# Densities of states near the Fermi level of crystals that contain platinum

Here we give the densities of states near the Fermi level for 9 crystals that contain platinum. These are calculated values, obtained with PBEsol in CP2K 2026.2. The structures were not relaxed with the method used for these calculations. They come from an earlier relaxation with PBE. Keep in mind that the mean atomic mass is taken from the formula and is not an output of the calculations.

```
crystal      structure  DOS within 0.2 eV of the Fermi level (states/eV per atom)  mean atomic mass (u)
MnFe4Co3Pt2         Pm                                                      0.583                  84.5
NiPtSiGe            Pm                                                      0.364                  88.6
Pt3IrSi4            Pm                                                      0.239                 111.2
PtBi2             P31m                                                      0.402                 204.3
ZnPtSn2          P-3m1                                                      0.409                 124.5
CoPtSiGe          P2_1                                                      0.537                  88.7
CoPtRuSi6         I4mm                                                      0.399                  58.2
CoCuPt            I4mm                                                      0.875                 105.9
Mg3Pt3Sn2         Pmm2                                                      0.379                 111.9
```

The highest density of states near the Fermi level in the table, 0.875 states/eV per atom, is found for CoCuPt. At the other end, Pt3IrSi4 has the lowest density of states near the Fermi level, 0.239 states/eV per atom. No clear relation between density of states near the Fermi level and mean atomic mass shows up in this table. With almost equal density of states near the Fermi level, 0.402 states/eV per atom for PtBi2 and 0.409 states/eV per atom for ZnPtSn2, the two crystals still differ clearly in mean atomic mass: 204.3 u and 124.5 u.